### Calculated Young's modulus and density of crystals of three elements

The table below lists the Young's modulus and density of 20 crystals of three elements, as calculated with SevenNet-0 in SevenNet 0.13.0.

| crystal | structure | Young's modulus (GPa) | density (g/cm³) |
|---|---|---|---|
| Pb2SbF | P4/mmm | 34.0 | 8.12 |
| AlCuPd2 | Pmmm | 89.2 | 8.94 |
| TiCrC2 | Fd-3m | 280.1 | 5.58 |
| Al5CoCu3 | P2/m | 73.6 | 4.59 |
| Ca3GeO | Pm-3m | 83.2 | 3.26 |
| Y3NbO7 | Cmcm | 178.1 | 5.28 |
| ScTi6Sn6 | P6/mmm | 66.6 | 6.39 |
| Ca4Li7Al | P2/m | 23.6 | 1.23 |
| CsCdCl3 | cubic perovskite | 32.2 | 3.83 |
| WMoO6 | P2_1/m | 203.8 | 5.37 |
| YTaPt2 | Amm2 | 92.8 | 14.20 |
| Zr10Al3P3 | P-62m | 80.0 | 5.70 |
| Zr2TiN3 | P2_1/m | 288.6 | 6.57 |
| Hg4TeSe3 | P3m1 | 21.0 | 7.48 |
| Bi2SeO6 | Ccce | 79.2 | 7.59 |
| MnFeB2 | Amm2 | 235.4 | 6.74 |
| Cu5Pb2O6 | P-31m | 30.6 | 7.59 |
| B2SbAs | P-4m2 | 134.0 | 5.62 |
| AgRh2Ru | P3m1 | 122.1 | 11.43 |
| ScTaO4 | Pc | 195.0 | 7.17 |

The density and the Young's modulus appear to vary independently of each other in this set. At one end of the range lies YTaPt2, whose density of 14.20 g/cm³ is the highest in the table. At the other end lies Ca4Li7Al, with 1.23 g/cm³.